## Crystals of space group P4/mmm: density of states near the Fermi level and degree of spin polarisation near the Fermi level

The density of states near the Fermi level and degree of spin polarisation near the Fermi level given here for 14 crystals of space group P4/mmm are calculated values (LAK, VASP 6.6.1). Structural relaxation was carried out beforehand with PBE. The mean atomic mass is not a calculated result but follows directly from the chemical formula.

| crystal | DOS within 0.2 eV of the Fermi level (states/eV per atom) | mean atomic mass (u) | degree of spin polarisation (%) |
|---|---|---|---|
| Fe3Co | 0.355 | 57 | 35.1 |
| Mn6PtRuN2 | 0.703 | 65 | 23.5 |
| Nb2MnFe | 0.649 | 74 | 38.6 |
| CoPt | 0.727 | 127 | 64.0 |
| BaCaFe2O6 | 0.109 | 39 | 87.6 |
| NiPd | 1.120 | 83 | 78.8 |
| NiPt | 0.824 | 127 | 61.8 |
| CrMoC2 | 0.334 | 43 | 13.9 |
| TaCrN2 | 0.416 | 65 | 20.7 |
| TaCo6W | 0.297 | 90 | 80.8 |
| NdSn2Pb | 0.912 | 147 | 50.0 |
| MnFe3Co2 | 0.439 | 57 | 38.4 |
| HfCrN2 | 0.311 | 65 | 38.4 |
| FeNiIr2 | 0.896 | 125 | 0.7 |

The data give no indication of a systematic dependence of the degree of spin polarisation near the Fermi level on the mean atomic mass.